# Change in volume per atom and distance to the site's neighbours for a set of gold-doped crystals

For 7 gold-doped crystals I computed change in volume per atom and distance to the site's neighbours at the MACE-MPA-0 level in MACE. The table gives the values.

| crystal | crystal structure | defect | change in volume (%) | mean distance to neighbours (Å) |
|---|---|---|---|---|
| MgSiO3 | C2/c | Au-doped, cell of 40 atoms | 5.076 | 2.3663 |
| MgGeO3 | R-3 | Au-doped, cell of 40 atoms | 2.546 | 2.2955 |
| MgZn2CdO4 | Pm | Au-doped, cell of 32 atoms | 1.517 | 2.3900 |
| Ru | fcc | Au-doped, cell of 27 atoms | 0.634 | 2.7751 |
| CdS | wurtzite | Au-doped, cell of 36 atoms | −0.370 | 2.5347 |
| ZnHgSe2 | R3m | Au-doped, cell of 28 atoms | −0.887 | 2.6150 |
| Cr2CdSe4 | spinel | Au-doped, cell of 28 atoms | −1.304 | 2.5957 |

I find the largest distance to the site's neighbours for Au-doped Ru (2.7751 Å) and the smallest for Au-doped MgGeO3 (2.2955 Å). The change in volume per atom and the distance to the site's neighbours tend to move in opposite directions: a larger change in volume per atom usually comes with a smaller distance to the site's neighbours. This does not hold for Au-doped Ru and Au-doped Cr2CdSe4. Although Au-doped Ru has the larger change in volume per atom (0.634 % against −1.304 %), its distance to the site's neighbours of 2.7751 Å is larger than that of Au-doped Cr2CdSe4, 2.5957 Å.